For 7 crystals that contain chlorine, the mean nearest-neighbour distance and formation energy were computed at the RPBE level with SIESTA. The table gives the results.

| crystal | structure | mean nearest-neighbour distance (Å) | formation energy (eV/atom) |
|---|---|---|---|
| LiPdClO6 | P312 | 1.84 | 0.050 |
| CdNiPCl | I-4m2 | 2.51 | -0.033 |
| ZnNiPCl | I-4m2 | 2.38 | -0.209 |
| ZrNbCl6 | Fm-3m | 2.47 | -1.450 |
| Cs2LaTlCl6 | Fm-3m | 3.11 | -2.226 |
| Cs2LiLaCl6 | Fm-3m | 2.95 | -2.394 |
| LaLuCl2O2 | Imma | 2.56 | -3.127 |

Of all entries, Cs2LaTlCl6 has the largest mean nearest-neighbour distance, 3.11 Å, and LiPdClO6 the smallest, 1.84 Å. Crystals with a larger mean nearest-neighbour distance mostly have a lower formation energy. Compare Cs2LaTlCl6 and LaLuCl2O2: the mean nearest-neighbour distance is 3.11 Å for Cs2LaTlCl6 and 2.56 Å for LaLuCl2O2, while the formation energy is -2.226 eV/atom and -3.127 eV/atom. Against the tendency, the formation energy of Cs2LaTlCl6 is higher. CdNiPCl and ZrNbCl6 have nearly the same mean nearest-neighbour distance, 2.51 Å and 2.47 Å, but clearly different formation energies, -0.033 eV/atom and -1.450 eV/atom.